Computed energy above the bulk and mean nearest-neighbour distance of sheets that contain vanadium

The table lists the energy above the bulk and mean nearest-neighbour distance of 9 sheets that contain vanadium, which we calculate with r2SCAN+D3(BJ) in VASP.

| crystal | form | energy above the bulk (J/m²) | mean nearest-neighbour distance (Å) |
|---|---|---|---|
| VSn2Se6 | single layer | 0.33 | 2.55 |
| VSnSe4 | 2 layers | 0.36 | 2.55 |
| VSe2 | 3 layers | 0.48 | 2.47 |
| VSnSe2S2 | 2 layers | 0.37 | 2.47 |
| VSbS4 | 3 layers | 0.34 | 2.39 |
| VWS4 | single layer | 0.50 | 2.36 |
| VMoS4 | single layer | 0.48 | 2.36 |
| VS2 | 2 layers | 0.52 | 2.34 |
| VClO | 2 layers | 0.26 | 2.10 |

In this table the energy above the bulk and the mean nearest-neighbour distance show no clear relation.